The table below lists the elastic constant C12 and volume per atom of 7 crystals of space group P6_3/mmc, as calculated with LDA in the unnamed code.

| crystal | C12 (GPa) | volume per atom (Å³) |
|---|---|---|
| Na2MgCd | 24 | 25.76 |
| Na2MgHg | 30 | 24.63 |
| Na2MgZn | 25 | 23.61 |
| NbPbS2 | 53 | 20.85 |
| TaPbS2 | 56 | 20.76 |
| Al | 62 | 15.87 |
| ScAlO3 | 162 | 10.02 |

There is a tendency for elastic constant C12 and volume per atom to run in opposite directions: a higher elastic constant C12 generally comes with a smaller volume per atom. An exception is Na2MgHg: its elastic constant C12 is higher than that of Na2MgZn (30 GPa against 25 GPa), yet its volume per atom is larger (24.63 Å³ against 23.61 Å³). No crystal in the table exceeds ScAlO3 in elastic constant C12, which reaches 162 GPa there, and none falls below Na2MgCd, at 24 GPa. If we separate the 3 crystals that contain sodium from the rest, we find a mean elastic constant C12 of 26 GPa for them and of 83 GPa for the others. The series Na2MgZn 25 GPa, Na2MgCd 24 GPa, Na2MgHg 30 GPa differs in a single element, taken from further down the same group each time, yet the elastic constant C12 does not follow a steady trend along it. The volumes from LDA are usually a little smaller than measured, so the densities derived from them are a little too high.